For 8 films with (10-10) faces, the ionisation energy, electron affinity and band gap were calculated with PBE+D3(BJ) using VASP, and the results are given in the following table. The crystal structures had been relaxed with PBE before these calculations were made.

| crystal | crystal structure | film | ionisation energy (eV) | electron affinity (eV) | band gap (eV) |
|---|---|---|---|---|---|
| MgZnO2(10-10) | R-3m | 4.4 Å | 4.12 | 3.25 | 0.871 |
| AlN(10-10) | P6_3/mmc | 8.6 Å | 4.79 | 3.02 | 1.768 |
| SiC(10-10) | wurtzite | 5.4 Å, H-capped | 5.07 | 1.62 | 3.446 |
| GaP(10-10) | wurtzite | 13.5 Å | 5.23 | 3.86 | 1.371 |
| AlAs(10-10) | wurtzite | 3.5 Å | 5.62 | 3.24 | 2.378 |
| GaN(10-10) | wurtzite | 11.2 Å | 5.67 | 4.22 | 1.456 |
| ZnO(10-10) | wurtzite | 5.7 Å | 5.84 | 4.53 | 1.304 |
| CdS(10-10) | wurtzite | 14.6 Å | 5.96 | 4.60 | 1.357 |

Of the crystals in the table, SiC(10-10) had the largest band gap, at 3.446 eV, and MgZnO2(10-10) the smallest, at 0.871 eV. The table showed a tendency for the electron affinity to be smaller in crystals where the band gap was larger. This tendency did not hold for GaN(10-10) and MgZnO2(10-10). Although GaN(10-10) had the larger band gap (1.456 eV against 0.871 eV), its electron affinity of 4.22 eV was larger than the 3.25 eV of MgZnO2(10-10).